Below are distance to the site's neighbours and change in volume per atom of 8 point defects in crystals that contain cadmium, all computed with LDA in CP2K.

```
crystal    crystal structure                                               defect  mean distance to neighbours (Å)  change in volume (%)
CdSiP2                 I-42d                                               10% Ga                             2.40                 -0.94
CdHgTeS                   Cm  12.5% Ga, +1.5% biaxial strain in the (11-20) plane                             2.48                 -0.13
CdS                 wurtzite   12.5% As, −0.8% biaxial strain in the (0001) plane                             2.56                  1.23
CdHg4Te5               I-4m2                                             12.5% In                             2.85                  1.46
Cd3Se2S                P-3m1                            P-doped, cell of 24 atoms                             2.68                 -0.10
Cd3HgTe3S               P3m1                                              8.33% P                             2.47                 -2.26
CdGeAs2                 Aem2                                               25% Sb                             2.65                  3.28
CdGeO3                   R-3                                               25% Sb                             2.58                  7.18
```

The largest distance to the site's neighbours belongs to CdHg4Te5 with 12.5% In (2.85 Å), the smallest to CdSiP2 with 10% Ga (2.40 Å). A larger distance to the site's neighbours tends to go with a larger change in volume per atom. Against this tendency, the distance to the site's neighbours of CdHg4Te5 with 12.5% In exceeds that of CdGeO3 with 25% Sb (2.85 Å against 2.58 Å), while its change in volume per atom is smaller: 1.46 % against 7.18 %.